### A survey of formation energy and band gap in crystals of space group Fmm2 that contain chlorine

All entries in the table below, the formation energy and band gap of 6 crystals of space group Fmm2 that contain chlorine, are results of calculations with r2SCAN performed in GPAW 26.7.0.

| crystal | formation energy (eV/atom) | band gap (eV) |
|---|---|---|
| Cs2Tl2Br3Cl3 | −1.493 | 0.9 |
| Cs2SiCl3F3 | −2.581 | 5.3 |
| Cs2AgAuBr5Cl | −1.214 | 0.6 |
| K2WBr3Cl3 | −1.410 | 0.0 |
| Rb2KAsCl3F3 | −2.158 | 3.7 |
| Cs2AgAuBr3Cl3 | −1.253 | 0.6 |

The band gap spans a range from 0.0 eV for K2WBr3Cl3 to 5.3 eV for Cs2SiCl3F3. On the whole, the band gap is smaller in crystals whose formation energy is higher, although not in every case. Compare Cs2AgAuBr5Cl with K2WBr3Cl3. Although Cs2AgAuBr5Cl has the higher formation energy (−1.214 eV/atom versus −1.410 eV/atom), its band gap of 0.6 eV is larger than that of K2WBr3Cl3, which is 0.0 eV.